# Crystals of four elements: band gap, effective electron mass and effective hole mass

Values of band gap, effective electron mass and effective hole mass for 19 crystals of four elements. They were calculated in Quantum ESPRESSO 7.5 with LDA. The crystal structures come from an earlier relaxation with r2SCAN. Unlike the other columns, the mean atomic mass is derived from the formula.

| crystal | structure | mean atomic mass (u) | band gap (eV) | electron mass (mₑ) | hole mass (mₑ) |
|---|---|---|---|---|---|
| Hf2Si2SO7 | Cm | 46.4 | 3.32 | 1.533 | 1.510 |
| MgScGaO4 | R3m | 29.0 | 3.22 | 0.420 | 1.461 |
| Ca2H3NO6 | P-62m | 16.1 | 2.78 | 1.848 | 3.204 |
| Ba2H3NO6 | P-62m | 32.3 | 2.69 | 3.417 | 1.376 |
| Ti4Pb2O9F2 | C2/m | 46.3 | 2.29 | 1.644 | 2.229 |
| Mg2Zn2SeS3 | Pmm2 | 44.3 | 1.97 | 0.183 | 0.745 |
| ZrHfTiO6 | P3m1 | 46.0 | 1.82 | 1.746 | 0.713 |
| La2HSe2F | P-6m2 | 76.0 | 1.66 | 0.388 | 0.936 |
| LiPbBO4 | I-4 | 41.3 | 1.39 | 0.592 | 2.603 |
| CsPbIBr2 | P4/mmm | 125.4 | 1.34 | 0.168 | 0.145 |
| SiGeSn2O8 | Pmmm | 38.8 | 1.11 | 0.229 | 1.667 |
| ZnAlSbTe | R3m | 85.4 | 0.96 | 0.086 | 0.166 |
| AlGa4In3N8 | Pm | 47.6 | 0.77 | 0.116 | 0.337 |
| YScGaN3 | P3m1 | 40.9 | 0.70 | 0.356 | 0.623 |
| K4CdAsP | R3m | 53.5 | 0.59 | 0.231 | 1.932 |
| Mg3Cd3Te5Se | P3m1 | 93.9 | 0.53 | 0.098 | 0.250 |
| MgSc4ZnSe8 | F-43m | 64.4 | 0.39 | 0.232 | 0.325 |
| ScAl2B5P8 | Cm | 25.0 | 0.35 | 0.355 | 0.339 |
| Al7Sb2As2P3 | R3m | 48.2 | 0.30 | 0.345 | 0.263 |

The effective electron mass of Ba2H3NO6 is 3.417 mₑ, the largest here. The effective electron mass of ZnAlSbTe is 0.086 mₑ, the smallest here. There is a tendency here. Crystals with a larger effective hole mass usually have a larger effective electron mass. Compare K4CdAsP with ZrHfTiO6. K4CdAsP has the larger effective hole mass (1.932 mₑ against 0.713 mₑ), but its effective electron mass is smaller (0.231 mₑ against 1.746 mₑ).